## Data brief on films that contain germanium: minimum direct gap, ionisation energy and electron affinity

I ran PBE0@PBE calculations in GPAW on 10 films that contain germanium, and the table below collects their minimum direct gap, ionisation energy and electron affinity. All calculations start from structures relaxed with PBEsol.

```
crystal         crystal structure                     film  minimum direct gap (eV)  ionisation energy (eV)  electron affinity (eV)
GeO2(0001)                 P3_121                    5.7 Å                     4.70                    9.92                   5.273
SiGeO4(010)                    Pc                   14.1 Å                     5.68                    9.79                   4.130
SiGeN2O(010)                   Cc                    8.5 Å                     4.56                    7.85                   3.324
MgGeO3(10-11)                 R-3                    8.2 Å                     4.79                    7.63                   2.849
ZnGeN2(100)                Pna2_1                   13.6 Å                     3.14                    6.83                   3.689
MgGeN2(010)                Pna2_1                    6.6 Å                     4.06                    6.71                   2.711
Si3Ge(11-20)                  R3m          3.9 Å, H-capped                     3.53                    5.81                   2.284
Mg4Be2Ge3(111)                  –  11 Å, Be at the surface                     1.70                    5.44                   4.045
SiGe(010)                    Ama2         16.6 Å, H-capped                     2.05                    5.27                   3.225
GeTe(11-20)                   R3m                   10.4 Å                     1.48                    5.21                   3.850
```

The largest minimum direct gap in the table belongs to SiGeO4(010), at 5.68 eV, and the smallest to GeTe(11-20), at 1.48 eV. The ionisation energy and the minimum direct gap tend to rise together in this table. GeO2(0001) and SiGeO4(010) do not fit the tendency. With 9.92 eV against 9.79 eV, GeO2(0001) has the higher ionisation energy, while its minimum direct gap of 4.70 eV is smaller than the 5.68 eV of SiGeO4(010).